Listed below are 8 crystals of space group Immm together with their density, formation energy and net spin moment per atom. All values were obtained from r2SCAN calculations performed in the unnamed plane-wave code. Calculations of this kind do not show whether all of these crystals can be made. Some of them exist only on paper.

```
crystal,density (g/cm³),formation energy (eV/atom),net moment per atom (μB)
V3GeS8,3.595,-0.74,0.255
Mg2NiO3,4.682,-2.38,0.000
BaSrCo6O8,5.319,-1.43,0.625
Ti2CrN3,5.647,-1.55,0.343
Al2InFe3Co6,8.011,-0.25,1.287
Lu2WMoO8,8.300,-2.84,0.167
AlIn2Fe3Co6,8.593,-0.11,1.342
Th2MnN3,10.719,-1.56,0.000
```

Within the table, the formation energy is highest for AlIn2Fe3Co6, at -0.11 eV/atom, and lowest for Lu2WMoO8, at -2.84 eV/atom. Across the table, the formation energy mostly rises with the net spin moment per atom, though not in every case.

Lu2WMoO8 and Th2MnN3 run against the tendency: with a net spin moment per atom of 0.167 μB against 0.000 μB, Lu2WMoO8 has the larger net spin moment per atom, whereas its formation energy, -2.84 eV/atom against -1.56 eV/atom, is lower. Separating the 3 crystals that contain oxygen from the others gives mean values of the formation energy of -2.22 eV/atom and -0.84 eV/atom, respectively.